# Ionisation energy and mean nearest-neighbour distance calculated for films with (010) faces

Using SIESTA with PW91, we computed the ionisation energy and mean nearest-neighbour distance of 6 films with (010) faces, and the table reports the results.

| crystal | crystal structure | film | ionisation energy (eV) | mean nearest-neighbour distance (Å) |
|---|---|---|---|---|
| TaInO4(010) | P2/c | 5.8 Å | 7.2 | 1.9511 |
| CuSbS2(010) | Pnma | 9.6 Å | 5.0 | 2.3351 |
| Au2O3(010) | Fdd2 | 6.5 Å | 6.5 | 2.0004 |
| YTaO4(010) | P2/c | 5.4 Å | 7.5 | 1.9525 |
| BaSbBr(010) | Fdd2 | 12.8 Å | 3.3 | 3.0678 |
| GaIn2Sb3(010) | Imm2 | 6.9 Å | 4.4 | 2.7931 |

The values of the ionisation energy span a range between BaSbBr(010), at 3.3 eV, and YTaO4(010), at 7.5 eV. A higher ionisation energy is mostly accompanied by a smaller mean nearest-neighbour distance in this set, though not in every case.

An example that departs from the trend is YTaO4(010). Its ionisation energy of 7.5 eV lies above the 7.2 eV of TaInO4(010), yet its mean nearest-neighbour distance is larger: 1.9525 Å against 1.9511 Å. A mean ionisation energy of 7.1 eV is found for the 3 crystals that contain oxygen, compared with 4.2 eV for the rest.